Values of density of states near the Fermi level, change in volume per atom and distance to the site's neighbours for point defects in crystals that contain tin

For 9 point defects in crystals that contain tin, the table gives the density of states near the Fermi level, change in volume per atom and distance to the site's neighbours, all calculated in VASP at the rev-vdW-DF2 level.

| crystal | crystal structure | defect | DOS within 0.4 eV of the Fermi level (states/eV per atom) | change in volume (%) | mean distance to neighbours (Å) |
|---|---|---|---|---|---|
| WSnTe4 | P-6m2 | 25% Sb | 0.733 | −5.4 | 2.79 |
| PtSiSnC | R3m | 25% As | 0.250 | −3.3 | 2.07 |
| Sn | diamond | 6.25% Al | 0.207 | −2.5 | 2.71 |
| Sn2TeS3 | P3m1 | As-doped, cell of 24 atoms | 0.339 | −1.4 | 2.74 |
| Si2Ge5Sn | P3m1 | As-doped, cell of 32 atoms | 0.172 | −1.0 | 2.54 |
| Pt2SnSe6 | P-3m1 | 4.17% Sb | 0.269 | −0.6 | 2.89 |
| GeSnPbC | R3m | 14.3% Ga | 0.241 | −0.3 | 2.63 |
| GeSn3C2 | P3m1 | 25% B | 0.179 | 1.5 | 2.27 |
| VSnSe4 | P2/m | 25% Br | 0.544 | 5.3 | 2.88 |

WSnTe4 with 25% Sb comes out on top for density of states near the Fermi level with 0.733 states/eV per atom, while As-doped Si2Ge5Sn sits at the bottom with 0.172 states/eV per atom. There is a general tendency here: the distance to the site's neighbours is mostly larger where the density of states near the Fermi level is higher. Not every pair fits. The density of states near the Fermi level of WSnTe4 with 25% Sb is higher than that of Pt2SnSe6 with 4.17% Sb (0.733 states/eV per atom against 0.269 states/eV per atom), and still the distance to the site's neighbours of WSnTe4 with 25% Sb is smaller (2.79 Å against 2.89 Å). The mean density of states near the Fermi level is 0.197 states/eV per atom across the 3 crystals that contain germanium, compared with 0.390 states/eV per atom across the others.